# Computed outward shift of the neighbours and gap between filled and empty levels for a set of point defects in crystals that contain aluminium

The 13 point defects in crystals that contain aluminium below are listed with their outward shift of the neighbours and gap between filled and empty levels, computed by PBE in VASP.

| crystal | crystal structure | defect | mean outward shift of neighbours (Å) | gap between filled and empty levels (eV) |
|---|---|---|---|---|
| AlGa4Sb5 | R3m | Sb-on-Ga antisite (site 3 of 4), cell of 30 atoms | 0.251 | 0.00 |
| InAlN2 | I-42d | N vacancy, cell of 31 atoms | 0.224 | 0.00 |
| ScAlN2 | C2/m | N vacancy, +1% biaxial strain in the (11-20) plane, cell of 35 atoms | 0.070 | 0.00 |
| AlGaIn2N4 | I-42m | Ga-on-Al antisite, cell of 32 atoms | 0.056 | 0.56 |
| AlGa2As2P | Imm2 | P-on-Ga antisite, cell of 30 atoms | 0.050 | 0.35 |
| ZnAl6SnN8 | Pm | N vacancy (site 4 of 6), cell of 31 atoms | 0.029 | 0.07 |
| Al2GaAsP2 | Cm | Ga-on-Al antisite (site 2 of 4), cell of 24 atoms | 0.006 | 1.46 |
| AlGa6InN8 | Cm | Al-on-Ga antisite (site 6 of 6), cell of 32 atoms | -0.051 | 1.36 |
| GaAlP2 | P3m1 | Ga vacancy, cell of 35 atoms | -0.063 | 0.00 |
| Al4AsP3 | P-4m2 | As vacancy, +1.5% biaxial strain in the (001) plane, cell of 31 atoms | -0.182 | 0.00 |
| AlGa3In2N6 | P3m1 | Al-on-In antisite (site 1 of 2), cell of 36 atoms | -0.213 | 0.68 |
| AlGa3In2Sb6 | Cm | In vacancy (site 2 of 2), cell of 23 atoms | -0.369 | 0.00 |
| Al2SbP | R3m | P vacancy, cell of 27 atoms | -0.461 | 0.00 |

Extremes of outward shift of the neighbours: maximum 0.251 Å (the Sb-on-Ga antisite in AlGa4Sb5), minimum -0.461 Å (the P vacancy in Al2SbP). No clear relation between gap between filled and empty levels and outward shift of the neighbours appears in this table. Within the table, the 3 crystals that contain antimony show a mean outward shift of the neighbours of -0.193 Å, compared with -0.007 Å for those that do not.